This entry collects 6 sheets that contain indium. For each one I list the ionisation energy and band gap, calculated in GPAW at the PBEsol+D3(BJ) level. I used structures relaxed beforehand with PBE+D3(BJ).

| crystal | form | ionisation energy (eV) | band gap (eV) |
|---|---|---|---|
| GaIn3Se3S | single layer | 6.05 | 1.60 |
| InS | turned 180°, S over a hollow | 5.98 | 1.24 |
| InSe | turned 180°, Se over In | 5.51 | 1.02 |
| GaInSe2 | 4 layers | 5.14 | 0.60 |
| InTe | 2 layers | 5.03 | 0.90 |
| InCuTe2 | 2 layers | 4.29 | 0.44 |

Crystals with a higher ionisation energy mostly have a larger band gap as well, though not in every case. Compare GaInSe2 and InTe. The ionisation energy of GaInSe2 is higher (5.14 eV against 5.03 eV), and still its band gap is smaller (0.60 eV against 0.90 eV). I get the smallest band gap for InCuTe2 (0.44 eV) and the largest band gap for GaIn3Se3S (1.60 eV).